## Table of lattice parameter b, lattice parameter c and transverse speed of sound for crystals of space group I2_12_12_1 that contain arsenic

The table below lists the lattice parameter b, lattice parameter c and transverse speed of sound of 10 crystals of space group I2_12_12_1 that contain arsenic, as I calculated them with PET-MAD-S 1.6 in UPET.

```
crystal,b (Å),c (Å),transverse speed of sound (km/s)
ZnSnSbAs,6.0739,12.2872,2.214
CdPbAsP,6.1545,12.1771,1.839
CdSnAsP,6.0781,11.7946,2.184
MgSnAsP,6.0582,11.6878,2.474
HgSiSbAs,6.1831,11.6018,2.046
ZnSnAsP,5.7667,11.5606,2.667
ZnSiSbAs,5.8660,11.5067,2.728
MgSiSbAs,6.2160,11.2743,2.598
ZnGeAsP,5.5883,11.0020,3.001
BeGeAsP,5.3073,10.6745,3.679
```

Crystals with a higher transverse speed of sound mostly have a smaller lattice parameter c. I note ZnSnSbAs and HgSiSbAs as one departure from the rule. The transverse speed of sound of ZnSnSbAs (2.214 km/s) is higher than that of HgSiSbAs (2.046 km/s), and still its lattice parameter c, 12.2872 Å, is larger than 11.6018 Å. No crystal here has a transverse speed of sound above that of BeGeAsP (3.679 km/s) or below that of CdPbAsP (1.839 km/s).